Data set on crystals of four elements: bulk modulus, volume per atom and Poisson's ratio

This section reports the bulk modulus, volume per atom and Poisson's ratio of 11 crystals of four elements. The values were calculated with UPET, using PET-OMAD-S.

```
crystal      structure  bulk modulus (GPa)  volume per atom (Å³)  Poisson's ratio
TaWCN             P31m              343.08                10.522             0.23
Zr2Nb2CN3         P4mm              244.78                11.325             0.25
YAl2InN4          P2/m              193.81                10.799             0.24
TiTa2MoSi4        Pmm2              176.61                15.001             0.36
Al2GaP2N          Imm2               99.98                16.712             0.27
Y3ScNi4Bi4       P-43m               85.95                21.246             0.24
Ga4InAs2P3          Cm               68.99                22.094             0.27
BeCdSeS           P3m1               63.35                20.617             0.32
Li4Zn3CdAs4      P-43m               56.33                17.742             0.22
SbAs3Te5Se          Cm               38.82                27.208             0.29
LiGaSeS             Cm               38.01                21.215             0.32
```

- The bulk moduli roughly run against the volumes per atom, with the lower bulk moduli found mostly among the crystals of larger volume per atom.
- Compare Y3ScNi4Bi4 and Li4Zn3CdAs4: the volume per atom is larger for Y3ScNi4Bi4 (21.246 Å³ against 17.742 Å³), whereas the bulk modulus of Y3ScNi4Bi4 is higher (85.95 GPa against 56.33 GPa). This does not follow the tendency.
- The lowest bulk modulus was calculated for LiGaSeS, 38.01 GPa, whereas TaWCN reaches the highest bulk modulus in the set, 343.08 GPa.
- A mean bulk modulus of 220.41 GPa is obtained for the 4 crystals that contain nitrogen, compared with 75.44 GPa for the others.

Calculations of this kind do not show whether all of these crystals can be made, and some of them exist only on paper.